We calculate the density of states near the Fermi level and defect formation energy of 11 point defects in crystals that contain sulfur with PBE+D3(BJ), using VASP 6.6.1, and collect the values in the table below.

\begin{tabular}{lrrrr}
\hline
crystal & crystal structure & defect & DOS within 0.4 eV of the Fermi level (states/eV per atom) & defect formation energy (eV) \\
\hline
Zr3TiSe7S & P3m1 & Zr vacancy (site 2 of 3), cell of 35 atoms & 0.44 & 7.307 \\
Sn2TeSe2S & P3m1 & Te vacancy, cell of 23 atoms & 0.31 & 0.634 \\
Pt3Te2Se3S & P3m1 & Se-on-Te antisite (site 2 of 2), cell of 36 atoms & 0.30 & -0.135 \\
NbMoS4 & P-6m2 & Nb vacancy, cell of 23 atoms & 0.28 & 5.729 \\
TiMoS4 & P-6m2 & S vacancy (next to 3 Ti), cell of 23 atoms & 0.26 & 1.792 \\
Mo3SnS8 & P-6m2 & Sn-on-S antisite (site 3 of 4), cell of 36 atoms & 0.25 & 2.852 \\
VWMo2S8 & Cm & W-on-Mo antisite (site 1 of 2), cell of 24 atoms & 0.24 & 0.150 \\
WTeS & P3m1 & W vacancy (site 1 of 4), cell of 35 atoms & 0.23 & 2.287 \\
ReMoTeS3 & P3m1 & Te interstitial, cell of 25 atoms & 0.23 & 3.198 \\
NbW3S8 & Pmm2 & S vacancy (site 2 of 4), cell of 23 atoms & 0.20 & 3.066 \\
TaWSe2S2 & P-6m2 & Se interstitial, cell of 25 atoms & 0.15 & 2.365 \\
\hline
\end{tabular}

The density of states near the Fermi level ranges from 0.15 states/eV per atom for the Se interstitial in TaWSe2S2 to 0.44 states/eV per atom for the Zr vacancy in Zr3TiSe7S. Sorting by defect formation energy leaves the density of states near the Fermi level without a recognizable pattern. The defects are neutral, and their energies refer to atoms exchanged with the pure elements.